# Computed values for films with (110) faces: band gap, mean nearest-neighbour distance, electron affinity and surface energy

Here we turn to 8 films with (110) faces, whose band gap, mean nearest-neighbour distance, electron affinity and surface energy were calculated with r2SCAN. All calculations were made in the unnamed plane-wave code, and the table below sets out the results.

```
crystal       crystal structure    film  band gap (eV)  mean nearest-neighbour distance (Å)  electron affinity (eV)  surface energy (J/m²)
SnSeS(110)                 Imma  13.3 Å          0.768                                2.582                    5.28                    0.3
CdGeAs2(110)              I-42d   4.2 Å          1.158                                2.412                    4.38                    0.5
WSiO4(110)               I4_1md   6.5 Å          0.548                                1.706                    4.33                    1.1
GaP(110)            zinc blende  21.1 Å          1.339                                2.347                    4.19                    0.9
CuCl(110)           zinc blende   9.4 Å          1.471                                2.263                    3.87                    0.1
MgZnTe2(110)              I-42d  20.0 Å          2.565                                2.668                    3.19                    0.3
Li2SiO3(110)             Cmc2_1  13.7 Å          5.110                                1.696                    2.00                    1.7
LaNbO4(110)                C2/c   9.8 Å          4.257                                1.951                    1.03                    1.1
```

- The band gap spans a range from 0.548 eV for WSiO4(110) up to 5.110 eV for Li2SiO3(110).
- On the whole, the band gap is smaller where the electron affinity is larger. This is a tendency, not a strict law.
- The tendency does not hold for SnSeS(110) and WSiO4(110). Here the crystal with the larger electron affinity, SnSeS(110) (5.28 eV against 4.33 eV), has the larger band gap: 0.768 eV against 0.548 eV.
- Averaged over the 3 crystals that contain oxygen, the band gap comes to 3.305 eV, compared with 1.460 eV for the rest.